# Density, density of states near the Fermi level and mean nearest-neighbour distance of crystals of space group Pm

This entry covers 8 crystals of space group Pm. Their density, density of states near the Fermi level and mean nearest-neighbour distance come from PBEsol calculations run in VASP 6.6.1. The column for the mean atomic mass is taken from the formula rather than from the calculations.

```
crystal,density (g/cm³),mean atomic mass (u),DOS within 0.2 eV of the Fermi level (states/eV per atom),mean nearest-neighbour distance (Å)
Si4GeSnC2,4.197,40.96,0.262,1.971
NiIr3Si4,11.341,93.46,0.247,2.378
Co3PdGe4,8.839,71.72,0.444,2.346
HfPt4Si3,13.506,130.38,0.358,2.421
Ti3PdSi2Ge2,5.997,56.43,0.656,2.545
PdPt3Si4,11.268,100.50,0.232,2.424
VNiSiGe,6.482,52.59,0.461,2.350
Zr3TiSi4,5.405,54.23,0.285,2.560
```

The density mostly rises along with the mean atomic mass. It does not hold for Ti3PdSi2Ge2 and VNiSiGe. Here the crystal with the higher mean atomic mass, Ti3PdSi2Ge2 (56.43 u against 52.59 u), is also the one whose density is lower (5.997 g/cm³ against 6.482 g/cm³). Compared with VNiSiGe, Ti3PdSi2Ge2 has heavier atoms, yet it is less dense. That is because each of its atoms has more space, 15.6 Å³ against 13.5 Å³. Density is mean atomic mass over volume per atom, and here the volume term wins. Of all the crystals listed, HfPt4Si3 comes out with the highest density (13.506 g/cm³), while Si4GeSnC2 has the lowest (4.197 g/cm³). For the 4 crystals that contain germanium, the mean density is 6.379 g/cm³, while the other crystals average 10.380 g/cm³.